# The density of states near the Fermi level and work function of films that contain tellurium

Using GPAW and PBEsol, we obtained the density of states near the Fermi level and work function of 13 films that contain tellurium, listed in the table that follows. We used structures that had previously been relaxed with PBE.

| crystal | crystal structure | film | DOS within 0.2 eV of the Fermi level (states/eV per atom) | work function (eV) |
|---|---|---|---|---|
| Zr3Te2S(110) | – | 8 Å, Te at the surface | 0.9 | 4.0 |
| ZrTe(11-20) | WC type | 3.8 Å | 1.4 | 4.2 |
| Ti2TeO3(100) | – | 9 Å, Te at the surface | 0.4 | 4.6 |
| Ta4InTe4Se4(001) | F-43m | 16.8 Å | 0.4 | 4.7 |
| PdTeSe(11-20) | P3m1 | 9.9 Å | 0.3 | 4.7 |
| NiTe2(10-10) | CdI2 type | 16.6 Å | 0.6 | 4.8 |
| InCuTe2(010) | C2/m | 8.3 Å | 0.5 | 4.8 |
| PdTe2(10-10) | CdI2 type | 7.1 Å | 0.3 | 4.9 |
| HfWTe8(100) | P422 | 19.8 Å | 0.5 | 4.9 |
| Li2GaPTe(110) | P4/mmm | 5.1 Å | 0.5 | 5.0 |
| SnTeS(001) | F-43m | 11.3 Å | 0.2 | 5.0 |
| Cu2TeSe(11-20) | P-6m2 | 6.1 Å | 0.6 | 5.1 |
| TeS3(111) | Im-3m | 6.4 Å | 0.8 | 5.3 |

The density of states near the Fermi level and the work function vary largely independently of each other across the table. At the top end of the work function values sits TeS3(111) with 5.3 eV. At the bottom end is Zr3Te2S(110) with 4.0 eV.